**Table of formation energy, minimum direct gap, density and mean nearest-neighbour distance for crystals that contain nitrogen**

All values in the following table come from PBEsol calculations in VASP and give the formation energy, minimum direct gap, density and mean nearest-neighbour distance of 9 crystals that contain nitrogen.

```
crystal           formation energy (eV/atom)  minimum direct gap (eV)  density (g/cm³)  mean nearest-neighbour distance (Å)
Lu2InN3 (I4/mmm)                     −1.3329                    0.787             10.9                                 2.32
LaWN3 (R3c)                          −1.1812                    1.190              9.6                                 2.03
YSc2In2N5 (Cm)                       −1.1183                    1.323              6.4                                 2.26
Zr3Si3N8 (R-3m)                      −1.1424                    1.470              5.1                                 1.97
YSc2InN4 (R3m)                       −1.4400                    1.482              5.9                                 2.29
Sc2In2N3F3 (C2)                      −1.7976                    1.965              5.2                                 2.08
ScAlInN3 (C2/m)                      −0.9919                    2.031              5.9                                 2.14
YAl6GaN8 (C2/m)                      −1.1498                    2.750              4.8                                 1.99
Al7InN8 (P4/mmm)                     −1.1134                    3.600              4.8                                 2.00
```

Lu2InN3 shows the largest mean nearest-neighbour distance in this set, 2.32 Å, and Zr3Si3N8 the smallest, 1.97 Å. Sorting the table by mean nearest-neighbour distance shows the density mostly rising with it, so crystals with a larger mean nearest-neighbour distance usually have a higher density. YSc2InN4 and LaWN3 break the pattern: YSc2InN4 has the larger mean nearest-neighbour distance of the two (2.29 Å versus 2.03 Å), and still its density (5.9 g/cm³) is lower than that of LaWN3 (9.6 g/cm³). It should be kept in mind that some of these crystals exist only on paper, and calculations like these cannot show whether they can be made.